For 11 crystals of space group I4/mmm, the table gives the c-axis Drude plasma energy, basal-plane product of resistivity and mean free path and Fermi velocity as calculated with r2SCAN in the unnamed plane-wave code. Before the calculations, each structure was relaxed with PBEsol. The column of mean atomic mass comes from the formula, not from the calculations.

| crystal | c-axis Drude plasma energy (eV) | basal-plane product of resistivity and mean free path (×10⁻¹⁶ Ω m²) | mean atomic mass (u) | mean Fermi velocity (×10⁵ m/s) |
|---|---|---|---|---|
| HfF2 | 6.402 | 25.1 | 72.2 | 3.8 |
| Ti2AlPt | 4.755 | 5.6 | 79.4 | 3.6 |
| RbO2 | 2.902 | 22.8 | 39.2 | 1.1 |
| TaNi2 | 3.886 | 12.2 | 99.4 | 4.5 |
| LuC2 | 8.532 | 11.4 | 66.3 | 10.6 |
| NiCu2Ag | 6.484 | 10.1 | 73.4 | 6.2 |
| RbN2 | 4.311 | 23.0 | 37.8 | 3.4 |
| YC2 | 8.106 | 12.3 | 37.6 | 9.7 |
| LaC2 | 6.747 | 14.7 | 54.3 | 7.7 |
| Ti2InCu | 4.236 | 5.7 | 68.5 | 3.6 |
| RbS2 | 4.027 | 33.2 | 49.9 | 2.6 |

The crystals with a higher Fermi velocity mostly also have a higher c-axis Drude plasma energy. TaNi2 runs against this tendency: its Fermi velocity is higher than that of RbN2 (4.5 ×10⁵ m/s vs. 3.4 ×10⁵ m/s), but its c-axis Drude plasma energy is lower (3.886 eV vs. 4.311 eV).

Crystals that contain carbon (3 in the table) average 7.795 eV in c-axis Drude plasma energy, the others 4.625 eV. The c-axis Drude plasma energy ranges from 2.902 eV for RbO2 to 8.532 eV for LuC2.